The surface energy and mean nearest-neighbour distance of films that contain phosphorus compared

The table below lists the surface energy and mean nearest-neighbour distance of 6 films that contain phosphorus, all calculated with SevenNet-l3i5 in SevenNet.

```
crystal           crystal structure   film  surface energy (J/m²)  mean nearest-neighbour distance (Å)
Al2AsP(11-20)                  P3m1  7.8 Å                  0.730                                2.373
Mg2PCl(11-20)                  P3m1  5.9 Å                  0.587                                2.454
Al2GaAs2P(11-20)               P3m1  4.0 Å                  0.577                                2.377
Ga3InAs2P2(010)                  Cm  4.0 Å                  0.488                                2.377
InP(110)                zinc blende  4.2 Å                  0.478                                2.515
In5As4P(100)                  I-4m2  8.7 Å                  0.447                                2.641
```

There is a general tendency for the surface energy to be lower in crystals whose mean nearest-neighbour distance is larger, even if not every pair follows it. One exception is Mg2PCl(11-20) compared with Ga3InAs2P2(010). Its mean nearest-neighbour distance of 2.454 Å exceeds the 2.377 Å of Ga3InAs2P2(010), while its surface energy of 0.587 J/m² is higher than the 0.488 J/m² of Ga3InAs2P2(010).